# Crystals with the cubic perovskite structure compared by lattice parameter a and band gap

We use VASP to calculate, with optB86b-vdW, the lattice parameter a and band gap of 12 crystals with the cubic perovskite structure. The table collects the results.

| crystal | a (Å) | band gap (eV) |
|---|---|---|
| CsInCl3 | 5.393 | 0.000 |
| SrZrO3 | 4.151 | 3.356 |
| SrSnO3 | 4.083 | 1.237 |
| SrNbO3 | 4.068 | 0.000 |
| BaTiO3 | 4.008 | 1.712 |
| PbTiO3 | 3.935 | 1.607 |
| SrTiO3 | 3.917 | 1.812 |
| AgWO3 | 3.916 | 0.000 |
| TiGeO3 | 3.866 | 2.020 |
| SrGeO3 | 3.847 | 0.000 |
| LaAlO3 | 3.790 | 3.558 |
| AlInO3 | 3.695 | 0.000 |

We see no clear link between the lattice parameter a and the band gap here. SrGeO3 and LaAlO3 have nearly the same lattice parameter a, 3.847 Å and 3.790 Å, yet their band gap differs clearly: 0.000 eV against 3.558 eV.